The table lists the change in volume per atom and distance to the site's neighbours of 7 point defects in crystals that contain tellurium. All values were calculated with r2SCAN+D3(BJ) in VASP.

| crystal | crystal structure | defect | change in volume (%) | mean distance to neighbours (Å) |
|---|---|---|---|---|
| TaMoTeS3 | P3m1 | Br-doped, cell of 24 atoms | 2.0 | 2.702 |
| Ga2In2Te3S | P3m1 | Pb-doped, cell of 32 atoms | 0.8 | 2.962 |
| Mo2TeS3 | P3m1 | Re-doped, cell of 24 atoms | 0.5 | 2.394 |
| W3MoTe8 | Pmm2 | Bi-doped, cell of 24 atoms | 0.3 | 2.860 |
| Sn4TeSe4S3 | P3m1 | 16.7% As | -0.7 | 2.782 |
| Bi2Sb4Te9 | P-3m1 | 3.7% As | -1.2 | 2.981 |
| Mo2TeSe2S | P3m1 | P-doped, cell of 36 atoms | -1.4 | 2.432 |

The change in volume per atom is largest for Br-doped TaMoTeS3, with 2.0 %. It is smallest for P-doped Mo2TeSe2S, with -1.4 %. In this set, the distance to the site's neighbours does not follow the change in volume per atom in any clear way.